Calculated effective hole mass, density and band gap of crystals that contain scandium

We report the calculated effective hole mass, density and band gap of 7 crystals that contain scandium. All values come from HSE06 runs in the unnamed code.

```
crystal             hole mass (mₑ)  density (g/cm³)  band gap (eV)
ScGaB2O6 (R-3)               2.020             4.16            6.5
LuScB2O6 (R-3)               1.502             5.25            6.6
ScInB2O6 (R-3)               1.495             4.50            6.0
ScGa3C3 (P6_3/mmc)           0.365             5.71            1.1
Sc2AlN3 (I4/mmm)             0.351             4.22            1.3
ScAl3C3 (P6_3/mmc)           0.328             3.33            0.7
ScIn3C3 (P6_3/mmc)           0.234             6.59            1.1
```

Crystals with a larger effective hole mass tend to have a larger band gap as well. ScGaB2O6 departs from this trend: its effective hole mass of 2.020 mₑ exceeds the 1.502 mₑ of LuScB2O6, yet its band gap of 6.5 eV is smaller than the 6.6 eV of LuScB2O6. The mean band gap is 6.4 eV among the 3 crystals that contain boron and 1.1 eV among the others.